**Comparing minimum direct gap and electron affinity across films with (0001) faces that contain oxygen**

The table below lists the minimum direct gap and electron affinity of 8 films with (0001) faces that contain oxygen, and every value in it was calculated with PBE+D3(BJ) in GPAW. Before these calculations, the crystal structures had already been relaxed with a different method, PBEsol.

```
crystal        crystal structure                    film  minimum direct gap (eV)  electron affinity (eV)
Al2O3(0001)                 R-3c                   8.7 Å                    4.892                   1.752
Se2C5O8(0001)                  –  8 Å, Se at the surface                    1.827                   3.172
C5S2O8(0001)                   –   8 Å, S at the surface                    2.587                   3.271
CO2(0001)                      –   8 Å, O at the surface                    5.554                   3.414
Si2SeO3(0001)                  –  7 Å, Se at the surface                    2.403                   4.034
SiO2(0001)                P3_221                  12.7 Å                    4.055                   4.123
Si2SO3(0001)                   –   7 Å, S at the surface                    2.934                   4.213
GeO2(0001)                P3_121                   7.6 Å                    2.892                   5.186
```

If we compare the electron affinity with the minimum direct gap, no clear pattern appears in these data.